Crystals of three elements: band gaps

For 10 crystals of three elements, the band gaps given below were obtained from evGW@r2SCAN calculations carried out in VASP. All values refer to crystal structures that had been relaxed with PBEsol in an earlier step. Of the quantities in the table, the mean atomic mass alone is fixed by the formula and is not a calculated result.

| crystal | band gap (eV) | mean atomic mass (u) |
|---|---|---|
| Si2N2O (Cmc2_1) | 7.8 | 20.0 |
| NaLi3O4 (C2/m) | 7.0 | 13.5 |
| ScTaO4 (Cmmm) | 4.8 | 48.3 |
| CrBiO3 (R3c) | 3.7 | 61.8 |
| VCu3S4 (P-43m) | 2.5 | 46.2 |
| GaAgO2 (R-3m) | 2.4 | 52.4 |
| ZnCd3Te4 (P-43m) | 2.0 | 114.1 |
| RbMnSb (P4/nmm) | 1.5 | 87.4 |
| CsMnSb (P4/nmm) | 1.1 | 103.2 |
| AgBiTe2 (R3m) | 0.8 | 143.0 |

The largest band gap in the table belongs to Si2N2O (7.8 eV), the smallest band gap to AgBiTe2 (0.8 eV). Mean atomic mass and band gap are negatively correlated in this set: crystals whose mean atomic mass is higher mostly have a smaller band gap. One exception concerns Si2N2O and NaLi3O4. The mean atomic mass is higher for Si2N2O (20.0 u) than for NaLi3O4 (13.5 u), whereas the band gap is larger for Si2N2O (7.8 eV) than for NaLi3O4 (7.0 eV). Averaged over the 5 crystals that contain oxygen, the band gap is 5.1 eV. For the remaining crystals the mean is 1.6 eV.